## The band gap, ionisation energy and electron affinity of some films that contain oxygen

The table lists the band gap, ionisation energy and electron affinity of 15 films that contain oxygen. All values were calculated with r2SCAN in VASP. Before these calculations, the structures had been relaxed with a different method, PBEsol.

| crystal | crystal structure | film | band gap (eV) | ionisation energy (eV) | electron affinity (eV) |
|---|---|---|---|---|---|
| Bi2SeO2(101) | I4/mmm | 7.4 Å | 2.118 | 4.9 | 2.779 |
| CdO(11-20) | wurtzite | 9.1 Å | 0.876 | 6.1 | 5.194 |
| TiVO4(100) | P-42_1m | 9.1 Å | 0.304 | 5.8 | 5.532 |
| MgTa2O6(001) | P4_2/mnm | 18.4 Å | 3.163 | 7.8 | 4.617 |
| LaYO3(010) | – | 8 Å, La at the surface | 3.404 | 4.4 | 1.001 |
| HfO2(100) | Pca2_1 | 10.4 Å | 4.649 | 7.5 | 2.849 |
| In2O3(0001) | R-3c | 7.3 Å | 2.159 | 7.0 | 4.836 |
| SnO2(001) | rutile | 6.4 Å | 1.302 | 7.2 | 5.941 |
| MgO(10-10) | wurtzite | 5.7 Å | 3.540 | 5.8 | 2.272 |
| AgIO4(100) | I-42m | 5.2 Å | 1.257 | 7.1 | 5.846 |
| InHO2(100) | Pmn2_1 | 9.9 Å | 2.207 | 6.8 | 4.571 |
| KLaTiO4(100) | P4/nmm | 5.7 Å | 2.713 | 4.5 | 1.740 |
| SrO(110) | rock salt | 3.6 Å | 2.265 | 3.3 | 1.007 |
| GaInO3(10-11) | R-3 | 8.6 Å | 1.744 | 6.7 | 4.973 |
| MgZn3O4(010) | Cm | 8.1 Å | 2.179 | 6.1 | 3.905 |

The largest band gap belongs to HfO2(100), with 4.649 eV. The smallest band gap belongs to TiVO4(100), with 0.304 eV. In most cases, a larger band gap goes with a smaller electron affinity. There may be exceptions. The trend does not hold for MgTa2O6(001) and Bi2SeO2(101). MgTa2O6(001) has a band gap of 3.163 eV and Bi2SeO2(101) one of 2.118 eV. Still, the electron affinity of MgTa2O6(001) is larger: 4.617 eV against 2.779 eV. The same happens with HfO2(100) and SrO(110). HfO2(100) has a larger band gap than SrO(110), 4.649 eV compared with 2.265 eV. Its electron affinity is larger, though: 2.849 eV compared with 1.007 eV. For band gap, Bi2SeO2(101) and In2O3(0001) are almost equal (2.118 eV and 2.159 eV). For electron affinity, they are clearly apart (2.779 eV and 4.836 eV).